# Calculated ionisation energy, band gap and electron affinity of films with (11-20) faces

Below are calculated values of ionisation energy, band gap and electron affinity for 8 films with (11-20) faces. The calculations used revPBE in SIESTA. The crystal structures had been relaxed with PBE before these calculations.

```
crystal            crystal structure   film  ionisation energy (eV)  band gap (eV)  electron affinity (eV)
B2PN(11-20)                      R3m  5.8 Å                    5.28            1.2                     4.1
Li2TaNbO6(11-20)                 R-3  7.8 Å                    6.62            2.7                     4.0
Ga3Sb2As(11-20)                 P3m1  8.6 Å                    4.50            0.8                     3.7
Al4SbAsP2(11-20)                 R3m  4.1 Å                    5.38            2.0                     3.4
AlGa2Sb2As(11-20)               P3m1  4.3 Å                    4.86            1.5                     3.4
CaAl2SiPb(11-20)                P3m1  8.7 Å                    3.34            0.2                     3.1
YScInN3(11-20)                  P3m1  8.4 Å                    3.11            0.8                     2.3
LiAlO2(11-20)                   R-3m  8.5 Å                    5.74            3.7                     2.1
```

A larger band gap usually goes with a higher ionisation energy here. This is a tendency, not a strict rule. AlGa2Sb2As(11-20) has a larger band gap than B2PN(11-20), at 1.5 eV against 1.2 eV. Yet its ionisation energy is lower, at 4.86 eV against 5.28 eV. The band gap ranges from 0.2 eV for CaAl2SiPb(11-20) to 3.7 eV for LiAlO2(11-20).